### Calculated shear modulus, bulk modulus and volume per atom for a set of crystals that contain niobium

The table lists the shear modulus, bulk modulus and volume per atom of 18 crystals that contain niobium, calculated at the PET-MAD-S 1.6 level with UPET 0.3.1.

```
crystal     structure  shear modulus (GPa)  bulk modulus (GPa)  volume per atom (Å³)
TiTa2Nb3N6       P3m1               217.70               261.7                10.675
NbMo3C2N2          Pm               180.25               292.9                10.631
NbW2CN2         P-6m2               168.57               283.0                10.527
HfTaNbC3         Imm2               168.04               257.1                11.501
Ti6NbN7          R-3m               145.41               256.0                 9.707
Hf2NbCN2         Imm2               134.44               221.3                11.637
TaNbC2             Pm               127.19               235.7                11.219
Nb2Mo2As3C       P3m1               121.69               186.1                15.176
Ti2TaNbN4        Cmmm               118.73               265.1                10.155
TaNbP2          P-6m2               114.16               170.0                15.842
Ta2Nb3P5        P-6m2               112.70               168.9                15.868
Hf3Nb3CN5        P2/m               111.77               232.2                11.370
Ta3NbAs3P          C2                97.45               162.9                16.982
TiNbO4         Pmn2_1                88.25               219.5                11.080
TaNb5Sb6           Cm                50.36               114.5                21.380
TaNb2W        Heusler                42.46               149.2                17.510
Ta3Nb          P4/mmm                29.40               127.3                18.196
MgNb6In          Pm-3                20.38               133.5                18.757
```

The shear modulus ranges from 20.38 GPa for MgNb6In to 217.70 GPa for TiTa2Nb3N6. A higher shear modulus is, for the most part, accompanied by a higher bulk modulus. One departure from the trend concerns Ti6NbN7 and Ti2TaNbN4: the shear modulus of Ti6NbN7 is higher (145.41 GPa versus 118.73 GPa), yet its bulk modulus (256.0 GPa) is lower than that of Ti2TaNbN4 (265.1 GPa). Another deviation is found for Nb2Mo2As3C relative to Hf3Nb3CN5. Despite a higher shear modulus (121.69 GPa versus 111.77 GPa), Nb2Mo2As3C has a bulk modulus of 186.1 GPa, which is lower than the 232.2 GPa obtained for Hf3Nb3CN5. Separating the 7 crystals that contain nitrogen from the rest gives mean shear modulus values of 153.84 GPa and 88.37 GPa, respectively.